# Computed formation energy and density of states near the Fermi level of selected crystals that contain arsenic

Listed here are 18 crystals that contain arsenic together with their formation energy and density of states near the Fermi level. The values come from r2SCAN calculations run in VASP 6.6.1.

```
crystal              formation energy (eV/atom)  DOS within 0.2 eV of the Fermi level (states/eV per atom)
SrFe2As2 (I4/mmm)                        -0.429                                                        0.6
Mg4PbAs2P2 (P4/mmm)                      -0.341                                                        0.6
Ga4BiAs3 (Pmm2)                          -0.308                                                        0.0
In4AsN3 (Pmm2)                           -0.052                                                        0.1
Zn2Pb2As3P (C2)                          -0.118                                                        0.0
NaCd4As3 (R-3m)                          -0.311                                                        0.0
IrAs (NiAs type)                         -0.166                                                        0.5
Sc5As4Se (I4/m)                          -1.700                                                        0.2
AlB3As2N2 (P3m1)                         -0.251                                                        0.0
In4BSb4As (R-3m)                          0.214                                                        0.5
AsTe (zinc blende)                        0.508                                                        0.7
SrZnAl2As (P3m1)                         -0.379                                                        0.2
Ga2BiAs (P-4m2)                          -0.169                                                        0.4
TaVSi2As2 (P4mm)                         -0.494                                                        0.2
V2SiAs2S2 (P-6m2)                        -0.162                                                        0.6
NbWAs2P2 (Cm)                            -0.422                                                        0.4
AgBi3As2Te2 (P-4m2)                       0.096                                                        0.3
Ga2InBAs4 (P3m1)                         -0.124                                                        0.0
```

Of all entries, Sc5As4Se shows the lowest formation energy, -1.700 eV/atom, while AsTe shows the highest, 0.508 eV/atom. Across these entries, the density of states near the Fermi level and the formation energy vary without an evident pattern between them.